Consider 12 elemental crystals. For each of them, density of states near the Fermi level and Fermi velocity were calculated with RPBE, using Elk 10.4.9, and the results are collected in the table. Before these calculations, all structures were relaxed with a different method, PBEsol.

| crystal | structure | DOS within 0.2 eV of the Fermi level (states/eV per atom) | mean Fermi velocity (×10⁵ m/s) |
|---|---|---|---|
| Al | fcc | 0.382 | 14.806 |
| Ag | fcc | 0.261 | 14.283 |
| Ag | bcc | 0.278 | 13.820 |
| Au | fcc | 0.280 | 13.542 |
| W | bcc | 0.453 | 8.232 |
| K | fcc | 0.756 | 8.098 |
| Pt | fcc | 1.762 | 4.360 |
| Fe | bcc | 0.924 | 4.164 |
| Ti | fcc | 1.629 | 3.551 |
| Ti | bcc | 2.175 | 3.111 |
| Sr | P6_3/mmc | 1.300 | 2.462 |
| Ti | P6/mmm | 0.924 | 2.352 |

Reading down the column, Al has the highest Fermi velocity, 14.806 ×10⁵ m/s, and Ti (P6/mmm) the lowest, 2.352 ×10⁵ m/s. As a rule, though not without exceptions, a higher density of states near the Fermi level goes with a lower Fermi velocity in this table. Compare Pt with Ti (P6/mmm). With 1.762 states/eV per atom against 0.924 states/eV per atom, Pt has the higher density of states near the Fermi level, and still its Fermi velocity is higher: 4.360 ×10⁵ m/s against 2.352 ×10⁵ m/s. If only the 3 crystals that contain titanium are taken, the mean Fermi velocity is 3.005 ×10⁵ m/s. Without them it is 9.307 ×10⁵ m/s.